Table of maximum zone-centre phonon frequency without LO shift, density and lattice parameter a for crystals of space group P4/nmm that contain silicon

Values of maximum zone-centre phonon frequency without LO shift, density and lattice parameter a for 6 crystals of space group P4/nmm that contain silicon are given below. They were computed with SevenNet using SevenNet-0.

| crystal | max. phonon at Γ, no LO shift (cm⁻¹) | density (g/cm³) | a (Å) |
|---|---|---|---|
| LaRuSi | 301 | 6.9 | 4.2646 |
| ThIr2Si2 | 386 | 12.7 | 4.1836 |
| LaFeSi | 389 | 6.1 | 4.0891 |
| TiMnCo4Si2 | 343 | 7.2 | 4.0484 |
| YMoSi | 269 | 6.0 | 3.9693 |
| NbSiC | 699 | 6.0 | 3.2480 |

Lattice parameter a and density tend to rise together across the table. LaRuSi departs from the tendency relative to ThIr2Si2: lattice parameter a 4.2646 Å against 4.1836 Å, density 6.9 g/cm³ against 12.7 g/cm³. Its density is thus lower although its lattice parameter a is larger. The largest lattice parameter a in the table is that of LaRuSi (4.2646 Å), the smallest that of NbSiC (3.2480 Å).